**Films that contain copper: minimum direct gap and mean nearest-neighbour distance**

The table holds calculated minimum direct gap and mean nearest-neighbour distance. It covers 17 films that contain copper. The method is PBE, and the program is VASP 6.6.1.

\begin{tabular}{lrrrr}
\hline
crystal & crystal structure & film & minimum direct gap (eV) & mean nearest-neighbour distance (Å) \\
\hline
LiCuCl2(11-20) & P3m1 & 7.8 Å & 2.41 & 2.28 \\
GaCuPCl(11-20) & R3m & 3.9 Å & 2.23 & 2.21 \\
YCuTeO(11-20) & P3m1 & 4.0 Å & 2.23 & 2.20 \\
AlCuTe2(110) & I-42d & 4.3 Å & 1.88 & 2.56 \\
CuAgCl2(11-20) & P3m1 & 3.9 Å & 1.42 & 2.28 \\
ScCuS2(11-20) & P3m1 & 9.4 Å & 1.17 & 2.33 \\
GaCuSeS(010) & Cc & 7.8 Å & 1.16 & 2.29 \\
CuSbS2(010) & Pnma & 7.7 Å & 1.12 & 2.31 \\
GaCuSe2(110) & I-42d & 6.0 Å & 1.03 & 2.39 \\
InCuO2(11-20) & R3m & 3.5 Å & 1.00 & 1.96 \\
Cu3AgO2(0001) & – & 12 Å, O at the surface & 0.86 & 1.92 \\
CuAgGeSe3(010) & Cm & 6.2 Å & 0.62 & 2.40 \\
ScInCu2O4(11-20) & P-3m1 & 6.6 Å & 0.60 & 1.90 \\
CuBiSeO(100) & P4/nmm & 4.0 Å & 0.49 & 2.25 \\
CuSe2(110) & Pa-3 & 4.4 Å & 0.40 & 2.36 \\
InCuTe2(11-20) & P3m1 & 8.8 Å & 0.27 & 2.62 \\
Cu2GeO4(101) & I-42m & 4.1 Å & 0.23 & 1.80 \\
\hline
\end{tabular}

The minimum direct gap ranges from 0.23 eV for Cu2GeO4(101) to 2.41 eV for LiCuCl2(11-20). In this table, minimum direct gap and mean nearest-neighbour distance show no clear relation. For the 3 crystals that contain chlorine, the minimum direct gap averages 2.02 eV. For all others it averages 0.93 eV.